**Films with (110) faces: density of states near the Fermi level, work function and surface energy**

For 12 films with (110) faces, we calculated density of states near the Fermi level, work function and surface energy with r2SCAN in VASP. The results are in the table.

| crystal | crystal structure | film | DOS within 0.2 eV of the Fermi level (states/eV per atom) | work function (eV) | surface energy (J/m²) |
|---|---|---|---|---|---|
| V2In(110) | I4/mmm | 4.5 Å | 1.100 | 4.58 | 1.76 |
| Nb8In(110) | I4/mmm | 13.9 Å | 1.083 | 4.52 | 2.58 |
| Ta3WMo2(110) | P4/mmm | 6.8 Å | 0.998 | 4.74 | 3.03 |
| Ta8Co(110) | I4/mmm | 20.3 Å | 0.909 | 4.86 | 2.64 |
| RuO2(110) | rutile | 6.3 Å | 0.766 | 5.71 | 1.42 |
| TiAlAg2(110) | P4/mmm | 8.4 Å | 0.610 | 4.27 | 1.30 |
| YPt2Ge2(110) | P4/nmm | 6.3 Å | 0.605 | 4.32 | 1.20 |
| Ta2Ni3(110) | P4/nmm | 8.9 Å | 0.581 | 4.75 | 2.39 |
| HfTiSi2Ge2(110) | F222 | 8.6 Å | 0.511 | 4.12 | 1.93 |
| ThGe2(110) | I4_1/amd | 5.7 Å | 0.506 | 3.73 | 0.81 |
| LaPt2Si2(110) | P4/nmm | 8.5 Å | 0.272 | 3.98 | 1.26 |
| Hf2TiC3(110) | I4/mmm | 9.0 Å | 0.139 | 4.09 | 1.79 |

Crystals with a larger work function mostly have a higher density of states near the Fermi level as well. Compare RuO2(110) and V2In(110). RuO2(110) has a larger work function (5.71 eV, against 4.58 eV for V2In(110)), but a lower density of states near the Fermi level (0.766 states/eV per atom, against 1.100 states/eV per atom). Compare Ta3WMo2(110) and Ta2Ni3(110). Their work function is almost the same, 4.74 eV and 4.75 eV, but the density of states near the Fermi level differs: 0.998 states/eV per atom against 0.581 states/eV per atom. The largest work function is found for RuO2(110) (5.71 eV), the smallest work function for ThGe2(110) (3.73 eV). For the 3 crystals that contain germanium, the work function averages 4.06 eV. The remaining crystals average 4.61 eV.